In VASP 6.6.1, we ran PBE calculations on 10 films with (100) faces. The table holds the resulting work function and surface energy.

| crystal | crystal structure | film | work function (eV) | surface energy (J/m²) |
|---|---|---|---|---|
| LaY3P4(100) | I4/mmm | 8.7 Å | 3.693 | 0.7 |
| CuAs2(100) | Pnnm | 9.5 Å | 4.178 | 0.7 |
| Sr2NiWO6(100) | I4/m | 8.4 Å | 5.041 | 1.0 |
| TiPdSi2(100) | Pmn2_1 | 3.9 Å | 4.461 | 1.2 |
| CoNiSi4(100) | Pmmn | 7.6 Å | 4.963 | 1.5 |
| LiAuO(100) | I4/mmm | 9.2 Å | 5.930 | 1.6 |
| Zr2Au(100) | I4/mmm | 8.3 Å | 3.447 | 1.7 |
| NbReSi4(100) | C2/m | 4.0 Å | 4.500 | 2.0 |
| Co4NiRh2(100) | Imm2 | 3.9 Å | 4.458 | 2.3 |
| FeNi(100) | P4/nmm | 5.0 Å | 4.319 | 2.4 |

The surface energy does not follow the work function in any clear way here.